MACE-MPA-0 calculations in MACE 0.3.16 supplied the lattice parameter a, lattice parameter b and density of the 14 crystals of space group Cmm2 that contain sulfur in the following table.

```
crystal      a (Å)   b (Å)  density (g/cm³)
TaAu3Te2S2  8.4449  8.8477              8.0
CdHg3Te2S2  8.9293  8.9376              6.7
Cu2Ag2SO    6.4236  7.4691              5.6
TaCu3Se2S2  7.8582  8.1203              5.5
Cu3AsSe2S2  7.6614  7.7388              5.0
Hf2TiNbS8   8.5126  8.5559              4.9
Zn3CdSe2S2  8.0432  8.1040              4.7
NbCu3Se2S2  7.8265  8.1352              4.7
MgCd3Se2S2  8.4947  8.5477              4.4
Ti2TaVS8    8.2517  8.3209              4.2
MgZn3Se2S2  7.9917  8.0136              4.0
ZrHfTi2S8   8.4717  8.4838              4.0
SiGeSn2S8   8.4766  8.4998              3.8
Rb2K2SeS4   9.4190  9.6129              2.5
```

The largest lattice parameter b belongs to Rb2K2SeS4 (9.6129 Å) and the smallest to Cu2Ag2SO (7.4691 Å). The lattice parameter b and the lattice parameter a broadly go together: crystals whose lattice parameter b is larger mostly have a larger lattice parameter a. An exception is TaAu3Te2S2: its lattice parameter b is larger than that of MgCd3Se2S2 (8.8477 Å against 8.5477 Å), yet its lattice parameter a is smaller (8.4449 Å against 8.4947 Å). The 4 crystals that contain copper have a mean lattice parameter b of 7.8659 Å, the remainder one of 8.5924 Å.